Table: ionisation energy, band gap and electron affinity of films that contain cadmium

This table holds the calculated ionisation energy, band gap and electron affinity of 11 films that contain cadmium. The calculations were done in GPAW 26.7.0 at the PBE level. The structures used here come from an earlier relaxation with PBEsol.

```
crystal           crystal structure                     film  ionisation energy (eV)  band gap (eV)  electron affinity (eV)
Cd2As2O7(110)                  C2/m                   16.4 Å                   7.050          1.788                   5.262
Cd2SnO4(010)                   Pbam                    9.9 Å                   5.897          0.677                   5.220
CdSe(10-10)                wurtzite                   14.9 Å                   5.649          1.068                   4.581
MgCdS2(110)                  P4/mmm                   15.9 Å                   4.801          0.322                   4.478
Cd4TeSe3(10-10)                   –  15 Å, Te at the surface                   5.077          0.653                   4.424
Cd3TeSe2(11-20)                P3m1                    6.6 Å                   5.454          1.541                   3.913
ZnCd3HgTe5(010)                  Cm                    9.1 Å                   5.134          1.391                   3.743
BeCdSeS(11-20)                  R3m                    7.7 Å                   6.029          2.323                   3.706
Zn2CdHgS4(11-20)               P3m1                    3.9 Å                   6.096          2.585                   3.510
CdHgTeSe(11-20)                P3m1                    4.5 Å                   5.364          1.965                   3.399
ZnCdTeSe(11-20)                P3m1                    4.3 Å                   5.678          2.631                   3.047
```

Crystals with a larger band gap mostly have a smaller electron affinity. Cd2As2O7(110) and Cd4TeSe3(10-10) go against this tendency. With a band gap of 1.788 eV, Cd2As2O7(110) is above Cd4TeSe3(10-10) (0.653 eV), while the electron affinity of Cd2As2O7(110), 5.262 eV, is larger than that of Cd4TeSe3(10-10), 4.424 eV.

Looking at the band gap column, the values range from 0.322 eV for MgCdS2(110) up to 2.631 eV for ZnCdTeSe(11-20). The mean band gap is 2.202 eV for the 3 crystals that contain zinc and 1.292 eV for all others.